Calculated maximum gap near the Fermi level and maximum atomic spin moment (method r2SCAN, code GPAW) are tabulated for 7 point defects in crystals that contain oxygen.

| crystal | crystal structure | defect | max. gap near the Fermi level (eV) | max. spin moment of an atom (μB) |
|---|---|---|---|---|
| GeO2 | rutile | 6.25% P | 0.756 | 0.366 |
| WO3 | ReO3 type | H interstitial, cell of 33 atoms | 0.521 | 0.266 |
| SiSn6O8 | F-43m | 8.33% Bi | 0.369 | 0.238 |
| SiO2 | P3_221 | 16.7% Sb | 2.536 | 0.209 |
| Al2O3 | R3m | Cd-doped, cell of 35 atoms | 4.234 | 0.190 |
| MgTiO3 | R3c | Ta-doped, cell of 40 atoms | 3.831 | 0.165 |
| SrSnO3 | R-3 | Al-doped, cell of 30 atoms | 3.356 | 0.113 |

A larger maximum gap near the Fermi level mostly goes with a smaller maximum atomic spin moment. GeO2 with 6.25% P and SiSn6O8 with 8.33% Bi do not follow this: GeO2 with 6.25% P has the larger maximum gap near the Fermi level (0.756 eV against 0.369 eV), but its maximum atomic spin moment is larger (0.366 μB against 0.238 μB).